## Point defects in crystals that contain carbon compared by defect formation energy, outward shift of the neighbours and maximum shift of a host atom

For 7 point defects in crystals that contain carbon we have calculated the defect formation energy, outward shift of the neighbours and maximum shift of a host atom with r2SCAN, using the unnamed code, and the results are collected in the following table.

```
crystal    crystal structure                                             defect  defect formation energy (eV)  mean outward shift of neighbours (Å)  max. shift of a host atom (Å)
GeC                   P6_3mc   Ge-on-C antisite (site 1 of 2), cell of 32 atoms                         2.710                                 0.209                          0.283
Hf2Ti2C3N               R-3m                       Ti vacancy, cell of 31 atoms                         7.000                                 0.106                          0.140
Ta2Nb4C3                  Cm         Nb vacancy (site 1 of 4), cell of 26 atoms                         4.949                                 0.090                          0.091
Ta2CN                 Cmc2_1                  C-on-N antisite, cell of 32 atoms                         2.176                                −0.005                          0.014
Si2Ge3C                 P3m1  Si-on-Ge antisite (next to 1 C), cell of 54 atoms                        −0.465                                −0.044                          0.055
Si3Ge3SnC               Pmm2                Ge-on-Sn antisite, cell of 32 atoms                        −0.580                                −0.135                          0.136
VSiC2                   P3m1          C vacancy (site 1 of 6), cell of 47 atoms                         1.419                                −0.173                          0.195
```

In the table, the Ge-on-C antisite in GeC has the largest outward shift of the neighbours and the C vacancy in VSiC2 the smallest, with values of 0.209 Å and −0.173 Å respectively. We can see a general tendency here: where the defect formation energy is higher, the outward shift of the neighbours is mostly larger as well. The tendency does not hold for the Ti vacancy in Hf2Ti2C3N and the Ge-on-C antisite in GeC. With a higher defect formation energy (7.000 eV against 2.710 eV), the Ti vacancy in Hf2Ti2C3N still has a smaller outward shift of the neighbours (0.106 Å against 0.209 Å). Averaging over the 3 crystals that contain silicon, we obtain an outward shift of the neighbours of −0.117 Å, whereas the rest of the table gives 0.100 Å. The defect energies are for neutral defects, with atoms exchanged with the pure elements.